**Crystals that contain germanium: mean nearest-neighbour distances**

Using PBE in Quantum ESPRESSO, we calculated the mean nearest-neighbour distances of 14 crystals that contain germanium, and the results are listed below. The mean atomic mass is not a calculated result. It follows directly from the formula.

| crystal | mean nearest-neighbour distance (Å) | mean atomic mass (u) |
|---|---|---|
| Ca2Hg3Ge (R-3m) | 3.1311 | 125.76 |
| Nb3Ge (Pm-3n) | 2.6553 | 87.84 |
| CdRh2Ge3 (Fmm2) | 2.6437 | 89.35 |
| SiGeSn2 (Pmm2) | 2.5885 | 84.53 |
| Ti3Pd2PtGe3 (Amm2) | 2.5758 | 85.49 |
| Ti3Mo3Ge5 (Cm) | 2.4866 | 72.24 |
| NiPdGe2 (P2_1/c) | 2.4332 | 77.59 |
| Ba3Al3Si2GeH3 (R3) | 2.1566 | 52.06 |
| ZnIn4GeN6 (Cm) | 2.0118 | 56.78 |
| ZrHfTiGeO8 (P2) | 1.9430 | 43.18 |
| Ge3SnO8 (Pmmm) | 1.9273 | 38.72 |
| In4Si3GeO14 (R-3m) | 1.8952 | 38.19 |
| HfSiGeSnO8 (P-1) | 1.8797 | 43.83 |
| Sr2Si2GeO8 (P4bm) | 1.7848 | 33.23 |

In most cases, the crystals with a larger mean nearest-neighbour distance also show a higher mean atomic mass. Exceptions exist. Take Ge3SnO8: its mean nearest-neighbour distance, 1.9273 Å, is larger than that of HfSiGeSnO8, 1.8797 Å. Yet its mean atomic mass, 38.72 u, is lower than that of HfSiGeSnO8, 43.83 u. For mean nearest-neighbour distance, the extremes are Ca2Hg3Ge (3.1311 Å), with the largest value, and Sr2Si2GeO8 (1.7848 Å), with the smallest value.